## Calculated electron affinity, minimum direct gap and ionisation energy for films that contain oxygen

The table listed the electron affinity, minimum direct gap and ionisation energy of 13 films that contain oxygen, calculated with PBE+D3(BJ) in CP2K. Before these calculations, all structures had been relaxed using PBEsol.

| crystal | crystal structure | film | electron affinity (eV) | minimum direct gap (eV) | ionisation energy (eV) |
|---|---|---|---|---|---|
| La2SeO2(11-20) | P-3m1 | 8.1 Å | 1.846 | 2.331 | 4.00 |
| Mg5ZnO6(010) | Cmmm | 6.3 Å | 1.909 | 3.429 | 4.26 |
| KSbO2(001) | C2/c | 9.2 Å | 2.435 | 2.001 | 4.39 |
| Mg3Zn2O5(001) | Immm | 7.5 Å | 3.102 | 0.954 | 4.06 |
| AlBiO3(11-20) | R-3 | 10.1 Å | 3.407 | 2.577 | 5.90 |
| Bi2SeO2(101) | I4/mmm | 3.7 Å | 3.488 | 1.827 | 5.06 |
| MgZn3O4(010) | Cm | 6.5 Å | 4.124 | 1.852 | 5.97 |
| Mg2ZnCdO4(11-20) | R-3m | 6.1 Å | 4.212 | 0.636 | 4.85 |
| Ag2O(111) | Pn-3m | 8.2 Å | 4.560 | 0.573 | 5.10 |
| Cd2SnO4(010) | Pbam | 5.0 Å | 4.699 | 0.925 | 5.62 |
| GaAuO3(010) | Cc | 18.8 Å | 4.999 | 1.373 | 6.34 |
| In2Si2O7(110) | C2/m | 15.6 Å | 5.098 | 2.465 | 7.39 |
| SiGeO4(001) | P2_1 | 21.1 Å | 5.163 | 2.876 | 8.03 |

The electron affinity of a crystal here gave no useful indication of its minimum direct gap. Of the crystals listed, Mg5ZnO6(010) had the largest minimum direct gap, 3.429 eV, and Ag2O(111) had the smallest minimum direct gap, 0.573 eV.